## Minimum direct gap, formation energy and effective electron mass calculated for crystals of four elements

r2SCAN calculations with GPAW 26.7.0 were performed for 18 crystals of four elements, and the resulting minimum direct gap, formation energy and effective electron mass are given in the table.

\begin{tabular}{lrrr}
\hline
crystal & minimum direct gap (eV) & formation energy (eV/atom) & electron mass (mₑ) \\
\hline
ZrHfGe2O8 (I-4) & 4.82 & -2.8108 & 1.041 \\
NaLaHf2O6 (Amm2) & 4.48 & -3.4864 & 0.779 \\
Ba3ZrTi2O9 (P4/mmm) & 2.35 & -3.4304 & 0.707 \\
Hf2SiSnO8 (I-4m2) & 4.24 & -2.9561 & 0.576 \\
CsRb2ScF6 (I4/m) & 7.08 & -3.5159 & 0.519 \\
SiGeSnO6 (P2) & 3.64 & -1.9829 & 0.502 \\
In2B3P2N3 (Cm) & 1.04 & -0.1301 & 0.494 \\
YScAlN3 (Pm) & 1.00 & -1.6519 & 0.357 \\
MgZnPI (Pmm2) & 2.53 & -0.6984 & 0.345 \\
Li2AgSbBr6 (Fm-3m) & 2.20 & -0.8946 & 0.277 \\
Ge5SnTeSe5 (P3m1) & 0.59 & -0.1778 & 0.277 \\
Ba3HfSn2O9 (P4/mmm) & 2.55 & -2.8522 & 0.277 \\
YScIn2N4 (C2/m) & 2.41 & -0.9794 & 0.224 \\
Ca2GaCuSe4 (I-42m) & 1.25 & -1.1996 & 0.212 \\
MgZn2CdS4 (P3m1) & 2.17 & -1.0984 & 0.207 \\
BeCd2SeS2 (Imm2) & 2.03 & -0.8729 & 0.191 \\
ZnBeSn2As4 (I-4) & 0.80 & -0.2624 & 0.066 \\
ZnCdHgTe3 (Cm) & 0.73 & -0.4468 & 0.062 \\
\hline
\end{tabular}

The upper end of the effective electron mass range is occupied by ZrHfGe2O8 (1.041 mₑ) and the lower end by ZnCdHgTe3 (0.062 mₑ). Crystals with a larger minimum direct gap tend to show a larger effective electron mass as well.

This tendency is not followed by YScIn2N4 and In2B3P2N3. Although the minimum direct gap of YScIn2N4 is larger (2.41 eV against 1.04 eV), its effective electron mass of 0.224 mₑ is smaller than the 0.494 mₑ of In2B3P2N3. The trend is also broken by BeCd2SeS2 and Ge5SnTeSe5, since the minimum direct gap of BeCd2SeS2 (2.03 eV) is larger than that of Ge5SnTeSe5 (0.59 eV), while the effective electron mass of BeCd2SeS2 (0.191 mₑ) is smaller than that of Ge5SnTeSe5 (0.277 mₑ).

The synthesisability of these crystals is not addressed by calculations of this type, and a number of them are purely hypothetical.